Each row gives one of 10 crystals of space group P4/mmm that contain molybdenum. The columns hold the elastic constant C12, transverse speed of sound and Poisson's ratio, as calculated with PET-OMat-S in UPET 0.3.1.

| crystal | C12 (GPa) | transverse speed of sound (km/s) | Poisson's ratio |
|---|---|---|---|
| Nb5WMo4 | 153.43 | 2.36 | 0.38 |
| Re5Mo3 | 250.24 | 2.40 | 0.36 |
| AgMo3 | 151.89 | 2.34 | 0.35 |
| NbRu6Mo | 214.72 | 3.34 | 0.30 |
| Pt2WMo | 92.23 | 2.77 | 0.28 |
| W2MoO9 | 27.78 | 4.69 | 0.24 |
| K2RuMoO6 | 97.72 | 4.46 | 0.24 |
| K2ZrMoO6 | 58.09 | 4.58 | 0.23 |
| K2HfMoO6 | 56.26 | 4.22 | 0.22 |
| K2TiMoO6 | 77.01 | 4.96 | 0.22 |

A higher transverse speed of sound usually goes with a lower Poisson's ratio here. This is a tendency, not a strict rule. Compare W2MoO9 with K2HfMoO6. The transverse speed of sound of W2MoO9 is higher, at 4.69 km/s versus 4.22 km/s. Its Poisson's ratio, at 0.24 versus 0.22, is higher all the same. K2TiMoO6 0.22, K2ZrMoO6 0.23, K2HfMoO6 0.22: one element is replaced by the one below it in the same group. The Poisson's ratio follows no single direction.